This entry records maximum shift of a host atom and defect formation energy of 11 point defects in crystals that contain chromium. The values were calculated with SevenNet-l3i5, using SevenNet.

```json
[
  {"crystal": "TiCrC2", "crystal structure": "R-3m", "defect": "N interstitial, cell of 29 atoms", "max. shift of a host atom (Å)": 0.4, "defect formation energy (eV)": 2.772},
  {"crystal": "CrAl3Cd2S8", "crystal structure": "R-3m", "defect": "N interstitial, cell of 29 atoms", "max. shift of a host atom (Å)": 0.6, "defect formation energy (eV)": 2.433},
  {"crystal": "Cr3MoB4", "crystal structure": "Amm2", "defect": "Cr vacancy (site 1 of 2), cell of 23 atoms", "max. shift of a host atom (Å)": 0.0, "defect formation energy (eV)": 2.067},
  {"crystal": "ZrCr2", "crystal structure": "cubic Laves", "defect": "Cr vacancy, cell of 23 atoms", "max. shift of a host atom (Å)": 0.1, "defect formation energy (eV)": 1.992},
  {"crystal": "CrWMo2N4", "crystal structure": "P-3m1", "defect": "N vacancy (next to 3 Cr and 3 Mo), cell of 31 atoms", "max. shift of a host atom (Å)": 0.1, "defect formation energy (eV)": 1.849},
  {"crystal": "CrCoS2Br2", "crystal structure": "–", "defect": "Co vacancy, sheet, cell of 35 atoms", "max. shift of a host atom (Å)": 0.5, "defect formation energy (eV)": 1.266},
  {"crystal": "KCrP2S7", "crystal structure": "C2", "defect": "S vacancy (site 4 of 4), cell of 32 atoms", "max. shift of a host atom (Å)": 0.5, "defect formation energy (eV)": 0.914},
  {"crystal": "Cr2FeS4", "crystal structure": "spinel", "defect": "Fe-on-Cr antisite, cell of 28 atoms", "max. shift of a host atom (Å)": 0.1, "defect formation energy (eV)": 0.735},
  {"crystal": "CrSb2", "crystal structure": "I4/mcm", "defect": "Sb vacancy, cell of 23 atoms", "max. shift of a host atom (Å)": 0.2, "defect formation energy (eV)": 0.378},
  {"crystal": "ZrHfCrN3", "crystal structure": "P3m1", "defect": "Cr vacancy, cell of 23 atoms", "max. shift of a host atom (Å)": 0.1, "defect formation energy (eV)": 0.278},
  {"crystal": "CrW2MoN4", "crystal structure": "Cm", "defect": "W vacancy (site 2 of 2), cell of 23 atoms", "max. shift of a host atom (Å)": 0.7, "defect formation energy (eV)": -0.288}
]
```

Across these crystals, the defect formation energy showed no clear dependence on the maximum shift of a host atom. In maximum shift of a host atom, the table spanned 0.0 Å (the Cr vacancy in Cr3MoB4) to 0.7 Å (the W vacancy in CrW2MoN4). Defect energies are for neutral defects, with atoms taken from or given to the pure elements.